### Computed densities of states near the Fermi level of crystals of space group P3m1 that contain sulfur

The densities of states near the Fermi level given here for 10 crystals of space group P3m1 that contain sulfur were obtained by calculation, using LDA as implemented in FLEUR. All crystal structures in this set come from an earlier relaxation with PBE+D3(BJ). The column with the mean atomic mass is derived from the formula of each crystal rather than calculated.

```
crystal	DOS within 0.2 eV of the Fermi level (states/eV per atom)	mean atomic mass (u)
Nb2Se3S	0.92	75.8
VSeS	0.75	54.0
NbSbS4	0.61	57.2
TaSbS4	0.54	71.8
VSbS4	0.54	50.2
TaSeS	0.50	97.3
TaWSe3S	0.45	105.6
Sn2Se3S	0.43	84.4
Sn2TeSeS2	0.25	84.7
Pt2Se3S	0.23	109.9
```

Nb2Se3S has the highest density of states near the Fermi level in this set, 0.92 states/eV per atom, while Pt2Se3S has the lowest, 0.23 states/eV per atom. As a general tendency, the mean atomic mass is lower where the density of states near the Fermi level is higher. Nb2Se3S and VSbS4 go against this tendency. The density of states near the Fermi level of Nb2Se3S (0.92 states/eV per atom) is higher than that of VSbS4 (0.54 states/eV per atom), yet its mean atomic mass (75.8 u) is higher than the mean atomic mass of VSbS4 (50.2 u).